For a first look at crystals of space group Pmm2, the table shows the density, formation energy and lattice parameter a of 9 of them, as calculated with rVV10 in VASP 6.6.1.

```
crystal      density (g/cm³)  formation energy (eV/atom)   a (Å)
ThCa2HfBr12             5.21                      -1.946  4.0101
CuIrWMo                14.84                      -0.009  2.7693
Cd4Te2SeS               6.24                      -0.361  4.3151
Ti2TaNbN4               8.47                      -1.415  2.9826
GaNiS2Br2               4.41                      -0.622  3.5162
NbWSe3S                 7.02                      -0.718  3.4051
Ta2NbVN4               10.90                      -1.158  2.9415
Hf2TaNbN4              12.43                      -1.433  3.0773
CrGaS2Br2               4.13                      -0.849  3.6019
```

As a general tendency, the lattice parameter a is smaller where the density is higher. The trend is not followed by Cd4Te2SeS and GaNiS2Br2. The density of Cd4Te2SeS is higher (6.24 g/cm³, against 4.41 g/cm³ for GaNiS2Br2), while the lattice parameter a of Cd4Te2SeS, at 4.3151 Å, is larger than the 3.5162 Å of GaNiS2Br2. Of all the crystals in the table, Cd4Te2SeS has the largest lattice parameter a, 4.3151 Å, and CuIrWMo has the smallest, 2.7693 Å.